For 10 crystals that contain chlorine, the table gives the effective electron mass and volume per atom. These values come from calculations with LDA, carried out in the unnamed plane-wave code.

```
crystal               electron mass (mₑ)  volume per atom (Å³)
Rb2TeBrCl5 (I4mm)                    0.4                  27.7
CsPbBrCl2 (P4/mmm)                   0.2                  35.4
Rb2TeBr5Cl (I4mm)                    0.3                  30.7
Ba4I7Cl (Pm)                         0.5                  36.9
Cs2Pb2I2BrCl3 (Pmmm)                 0.1                  38.7
Ba4ICl7 (Pm)                         0.6                  28.2
Ga4Hg11P4Cl16 (C2/m)                 0.5                  27.4
Rb2TeBr3Cl3 (Fmm2)                   0.4                  29.2
Cs2Pb2IBr2Cl3 (Pmm2)                 0.3                  37.2
Cs2Pb2I3Cl3 (Pmmm)                   0.1                  39.8
```

If we compare the volume per atom with the effective electron mass, the one generally rises as the other falls, though not in every case. Ba4I7Cl does not fit this tendency: its volume per atom is larger than that of Rb2TeBrCl5 (36.9 Å³ against 27.7 Å³), yet its effective electron mass is larger (0.5 mₑ against 0.4 mₑ). Grouping by whether they contain lead, we find a mean effective electron mass of 0.2 mₑ for the 4 that do and 0.5 mₑ for those that do not. It is usual for LDA to give slightly smaller volumes than measured. The densities are then slightly too high. These results say nothing about whether every crystal here can be made, and some of them exist only on paper.